For 7 films with (11-20) faces that contain nitrogen, the minimum direct gap and electron affinity given in the table were obtained from PBE0@PBE calculations performed with GPAW 26.7.0. The crystal structures used in these calculations had previously been relaxed at the PBE level.

\begin{tabular}{lrrrr}
\hline
crystal & crystal structure & film & minimum direct gap (eV) & electron affinity (eV) \\
\hline
MgSiN2(11-20) & P3m1 & 6.2 Å & 3.86 & 2.420 \\
Al3In2N5(11-20) & – & 8 Å, In at the surface & 2.68 & 3.574 \\
AlN(11-20) & – & 8 Å, Al at the surface & 4.64 & 2.303 \\
GaInN2(11-20) & – & 7 Å, Ga at the surface & 2.44 & 4.437 \\
ZnSiN2(11-20) & R3m & 9.2 Å & 3.18 & 3.625 \\
AlGaIn2N4(11-20) & P3m1 & 8.4 Å & 2.46 & 4.026 \\
BN(11-20) & wurtzite & 12.8 Å & 6.48 & 1.749 \\
\hline
\end{tabular}

Across the table, the minimum direct gap generally runs opposite to the electron affinity: where the electron affinity is larger, the minimum direct gap is usually smaller. Not all pairs follow the trend. For ZnSiN2(11-20), the electron affinity is larger than for Al3In2N5(11-20) (3.625 eV against 3.574 eV), while the minimum direct gap of ZnSiN2(11-20) (3.18 eV) is larger than that of Al3In2N5(11-20) (2.68 eV).

The minimum direct gap is largest for BN(11-20) (6.48 eV) and smallest for GaInN2(11-20) (2.44 eV). A mean minimum direct gap of 2.53 eV is found for the 3 crystals that contain indium, against 4.54 eV for the remaining crystals.